Here are 9 crystals of space group P6_3mc with their maximum zone-centre phonon frequency without LO shift and lattice parameter a. Every value comes from a PBE+D3(BJ) calculation in Quantum ESPRESSO 7.5.

| crystal | max. phonon at Γ, no LO shift (cm⁻¹) | a (Å) |
|---|---|---|
| BiTeCl | 195 | 4.24 |
| LaTeCl | 186 | 4.75 |
| HgPbTeSe | 158 | 4.40 |
| CdBr2 | 177 | 4.00 |
| SnS2 | 347 | 3.67 |
| CdCl2 | 235 | 3.85 |
| BiTeF | 212 | 4.15 |
| Ga2SeS | 335 | 3.68 |
| CdI2 | 144 | 4.25 |

LaTeCl has the largest lattice parameter a in the table, 4.75 Å, while SnS2 has the smallest, 3.67 Å. Maximum zone-centre phonon frequency without LO shift and lattice parameter a roughly move against each other: where the maximum zone-centre phonon frequency without LO shift is higher, the lattice parameter a is mostly smaller. BiTeCl breaks this: its maximum zone-centre phonon frequency without LO shift is higher than that of CdBr2, 195 cm⁻¹ against 177 cm⁻¹, yet its lattice parameter a is larger, 4.24 Å against 4.00 Å.